For 7 cadmium-doped crystals, change in volume per atom and substitution energy were computed at the r2SCAN level using the unnamed code and are summarized in the table.

| crystal | crystal structure | defect | change in volume (%) | substitution energy (eV) |
|---|---|---|---|---|
| Ni4CuAuSn2 | R-3m | Cd-doped, cell of 32 atoms | −0.15 | 0.5 |
| ThIr | Cmcm | Cd-doped, cell of 24 atoms | 1.95 | 2.1 |
| SiC | P6_3mc | Cd-doped, cell of 48 atoms | 2.03 | 5.9 |
| AlPt3 | Cu3Au type | Cd-doped, cell of 32 atoms | 1.16 | 2.0 |
| PbTiO3 | P4mm | Cd-doped, cell of 40 atoms | 3.75 | 9.2 |
| LiAuS | Fddd | Cd-doped, cell of 24 atoms | 3.26 | 2.8 |
| BaIn9Ir2 | P6/mmm | Cd-doped, cell of 24 atoms | −0.44 | 0.1 |

- The change in volume per atom of Cd-doped PbTiO3, 3.75 %, is the maximum of the set. The minimum, −0.44 %, belongs to Cd-doped BaIn9Ir2.
- In most cases the substitution energy is higher where the change in volume per atom is larger.
- Compared with Cd-doped SiC, Cd-doped LiAuS has a larger change in volume per atom (3.26 % against 2.03 %), while its substitution energy is lower (2.8 eV against 5.9 eV).

Defect energies are computed for neutral defects, using the pure elements as the reference for exchanged atoms.